# Table of crystals that contain boron with effective hole mass and band gap

The following table holds effective hole mass and band gap of 9 crystals that contain boron, as computed with WC in GPAW. We take structures that were relaxed beforehand with PBEsol, not with the method of these calculations. The mean atomic mass is not a calculated result. It follows directly from the formula.

```
crystal,hole mass (mₑ),mean atomic mass (u),band gap (eV)
Al3Ga2BAs6 (P31m),0.18,57,0.6
Al3GaB2As6 (P31m),0.23,52,0.5
B4Sb2AsP (I-42m),0.24,49,0.7
Al2BSbP2 (P3m1),0.27,41,0.7
Al2BAsP2 (P3m1),0.28,34,0.9
AlGaBP3 (P3m1),0.27,33,0.8
AlGa2B3N6 (Cm),0.62,24,2.9
AlGaB2N4 (Cm),0.67,22,4.0
Al2B2PN3 (Pm),0.39,19,1.2
```

The table shows the band gap mostly following the effective hole mass: larger effective hole mass, larger band gap. Not every pair follows the pattern. For Al3GaB2As6 and Al3Ga2BAs6, the effective hole masses are 0.23 mₑ and 0.18 mₑ, so Al3GaB2As6 has the larger effective hole mass, yet the band gaps are 0.5 eV and 0.6 eV, and the band gap of Al3GaB2As6 is the smaller one. Among these crystals, 3 contain nitrogen. Their band gap averages 2.7 eV, while the rest average 0.7 eV. AlGaB2N4 has the largest band gap in the table, at 4.0 eV, and Al3GaB2As6 the smallest, at 0.5 eV.